The 12 crystals of the CsCl type in the table come with their products of resistivity and mean free path. These are PBE results from FLEUR MaX-R8.1. Before these calculations, all structures had been relaxed with PBEsol. The column for mean atomic mass comes from the formula alone.

```
crystal  resistivity × mean free path (×10⁻¹⁶ Ω m²)  mean atomic mass (u)
AuIr                                           4.85                   195
YTl                                           20.31                   147
YAu                                           11.76                   143
ZnAu                                           8.18                   131
CaTl                                          11.71                   122
MgAu                                           8.75                   111
ZrRu                                          15.73                    96
GaRu                                           5.72                    85
YZn                                           10.06                    77
ScAg                                          10.26                    76
MgAg                                           9.10                    66
ZnCu                                           7.03                    64
```

Sorting by mean atomic mass does not bring any clear order into the product of resistivity and mean free path. The product of resistivity and mean free path ranges from 4.85 ×10⁻¹⁶ Ω m² for AuIr to 20.31 ×10⁻¹⁶ Ω m² for YTl. The 3 crystals that contain yttrium have a mean product of resistivity and mean free path of 14.04 ×10⁻¹⁶ Ω m². The others average 9.04 ×10⁻¹⁶ Ω m².